## Drude plasma energy and phonon-limited resistivity at 300 K of crystals that contain titanium

For 13 crystals that contain titanium, the Drude plasma energy and phonon-limited resistivity at 300 K were calculated with PBEsol, using the unnamed plane-wave code, and are listed in the table.

```
crystal           Drude plasma energy (eV)  resistivity from phonons at 300 K (μΩ cm)
TiTa2N3 (Amm2)                       3.413                                       29.2
TiTa2N3 (P-6m2)                      3.198                                       28.4
ZrTiSi4 (Amm2)                       2.917                                       20.1
Hf2TiC3 (I4/mmm)                     3.173                                       19.7
TiVSi2Ge2 (F222)                     3.768                                       16.4
Hf2TiC3 (P-3m1)                      3.578                                       14.6
Ti3CN2 (I4/mmm)                      6.268                                       14.6
TiW2 (CdI2 type)                     6.076                                       14.5
HfTiC2 (R-3m)                        3.560                                       14.2
HfTiCN (R3m)                         6.190                                       13.2
TiNbSi4 (F222)                       4.206                                       11.4
TiSi2 (Fddd)                         5.157                                       10.9
TiTaIrMo (F-43m)                     4.011                                       10.4
```

The highest Drude plasma energy in the table belongs to Ti3CN2, at 6.268 eV, and the lowest to ZrTiSi4, at 2.917 eV. Crystals with a higher Drude plasma energy tend to have a lower phonon-limited resistivity at 300 K. One exception is Ti3CN2. Its Drude plasma energy of 6.268 eV is higher than the 4.011 eV of TiTaIrMo, but its phonon-limited resistivity at 300 K, 14.6 μΩ cm, is higher than that of TiTaIrMo, 10.4 μΩ cm.